**Screening of crystals of space group I4_1md by band gaps**

Using VASP with TPSS, we computed the band gaps for a set of 10 crystals of space group I4_1md, listed in the table that follows. We took structures that had already been relaxed with r2SCAN. Mean atomic masses are included for reference. They come from the formulas, not from the calculations.

```
crystal	band gap (eV)	mean atomic mass (u)
LaPtGe	0.00	135.5
LaAlGe	0.00	79.5
IrWO4	0.00	73.3
HfWO4	0.00	71.1
HfSnO4	2.48	60.2
HfVO4	0.00	48.9
HfTiO4	2.45	48.4
TiSnO4	1.88	38.4
SnSiO4	2.67	35.1
SiGeO4	3.39	27.5
```

On the whole, the mean atomic mass and the band gap run against each other: where the mean atomic mass is higher, the band gap tends to be smaller. An exception to this trend shows up with HfSnO4 and TiSnO4. Although HfSnO4 has the higher mean atomic mass of the two (60.2 u against 38.4 u), its band gap is larger, at 2.48 eV against 1.88 eV. The 3 crystals that contain tin have a mean band gap of 2.34 eV, compared with 0.83 eV for the rest. Take HfVO4 and HfTiO4. Their mean atomic mass is almost the same, 48.9 u and 48.4 u, but the band gap comes out clearly different, 0.00 eV and 2.45 eV.